**The volume per atom, density of states at the Fermi level and density of crystals that contain copper**

Here we look at 6 crystals that contain copper. For each one, the table gives the volume per atom, density of states at the Fermi level and density, calculated with PBEsol using Quantum ESPRESSO.

<table>
<tr><th>crystal</th><th>structure</th><th>volume per atom (Å³)</th><th>DOS at the Fermi level (states/eV per atom)</th><th>density (g/cm³)</th></tr>
<tr><td>Ba2CuTe3</td><td>P-6</td><td>46.880</td><td>1.3</td><td>4.256</td></tr>
<tr><td>Ta2CuHgO6</td><td>R32</td><td>11.814</td><td>0.2</td><td>10.149</td></tr>
<tr><td>NiCu</td><td>Cmmm</td><td>10.823</td><td>0.8</td><td>9.377</td></tr>
<tr><td>NiCu</td><td>CsCl type</td><td>10.810</td><td>1.4</td><td>9.388</td></tr>
<tr><td>NiCu</td><td>WC type</td><td>10.764</td><td>0.8</td><td>9.429</td></tr>
<tr><td>NiCu</td><td>R-3m</td><td>10.742</td><td>0.8</td><td>9.448</td></tr>
</table>

Of all the crystals in the table, NiCu (CsCl type) has the highest density of states at the Fermi level, 1.4 states/eV per atom, and Ta2CuHgO6 has the lowest, 0.2 states/eV per atom. The density and the density of states at the Fermi level tend to move in opposite directions: where the density is higher, the density of states at the Fermi level is mostly lower.

NiCu (CsCl type) and Ba2CuTe3 go against this. With 9.388 g/cm³, NiCu (CsCl type) has the higher density (for Ba2CuTe3 it is 4.256 g/cm³), but the density of states at the Fermi level of NiCu (CsCl type), 1.4 states/eV per atom, is higher than that of Ba2CuTe3, 1.3 states/eV per atom. The density is almost equal for NiCu (CsCl type) (9.388 g/cm³) and NiCu (R-3m) (9.448 g/cm³). Their density of states at the Fermi level, however, differs clearly, with 1.4 states/eV per atom for NiCu (CsCl type) and 0.8 states/eV per atom for NiCu (R-3m).